### Formation energy, effective electron mass and band gap computed for crystals of space group Cm

Listed below are 8 crystals of space group Cm with their formation energy, effective electron mass and band gap, as calculated with PBE in VASP. Mean atomic masses were taken from the composition given by each formula and were not part of the calculated results.

```
crystal       formation energy (eV/atom)  electron mass (mₑ)  mean atomic mass (u)  band gap (eV)
AlGaB4As6                          0.016                0.35                  49.1            0.3
Al4Ga4As5PN2                      -0.418                0.09                  51.3            0.4
Al3Ga3Sb2As4                      -0.311                0.05                  69.4            0.4
ScB3N4                            -0.928                1.14                  16.7            0.7
AlInBN3                           -0.447                0.27                  32.4            0.8
K2Na5AgSe4                        -0.936                0.19                  51.4            1.0
Ba2SrTi3O9                        -3.138                1.21                  43.3            2.4
Ga2SiGeO7                         -1.991                0.32                  32.0            2.5
```

Ga2SiGeO7 showed the largest band gap in the table (2.5 eV), while the smallest band gap, 0.3 eV, was found for AlGaB4As6. The crystals with the larger band gap generally had the lower formation energy.

Compared with ScB3N4, AlInBN3 had a larger band gap, 0.8 eV against 0.7 eV, but a higher formation energy, -0.447 eV/atom against -0.928 eV/atom, contrary to the tendency. The 4 crystals that contain aluminium had a mean band gap of 0.5 eV, the others a mean of 1.6 eV.